## Computed values of transverse speed of sound and longitudinal speed of sound for crystals that contain indium

I used SevenNet 0.13.0 with SevenNet-0+D3(BJ) to calculate the transverse speed of sound and longitudinal speed of sound for 11 crystals that contain indium. The table gives the values I obtained.

\begin{tabular}{lrrr}
\hline
crystal & structure & transverse speed of sound (km/s) & longitudinal speed of sound (km/s) \\
\hline
InCdAsTe & R3m & 1.4 & 3.2 \\
In2CuAgS4 & Ama2 & 1.5 & 3.9 \\
CuInS2 & Ama2 & 1.8 & 4.2 \\
In2Pb2O5 & Ima2 & 1.9 & 3.7 \\
AlInO3 & Cm & 3.1 & 5.6 \\
Sr2TaInO6 & P4/mmm & 3.3 & 6.1 \\
Y2InN3 & Immm & 3.4 & 6.2 \\
In2SiGeO7 & Imma & 3.5 & 7.1 \\
AlGa2InO6 & R3 & 3.6 & 7.0 \\
AlInO3 & R3c & 3.8 & 6.8 \\
Sc2InN3 & Immm & 4.1 & 7.4 \\
\hline
\end{tabular}

The longitudinal speed of sound ranges from 3.2 km/s for InCdAsTe to 7.4 km/s for Sc2InN3. In general I found that a higher transverse speed of sound goes together with a higher longitudinal speed of sound, but not in every case. An example that breaks the pattern is AlInO3 (R3c) compared with In2SiGeO7. Its transverse speed of sound (3.8 km/s) is higher than that of In2SiGeO7 (3.5 km/s), and still its longitudinal speed of sound (6.8 km/s) is lower than the 7.1 km/s of In2SiGeO7.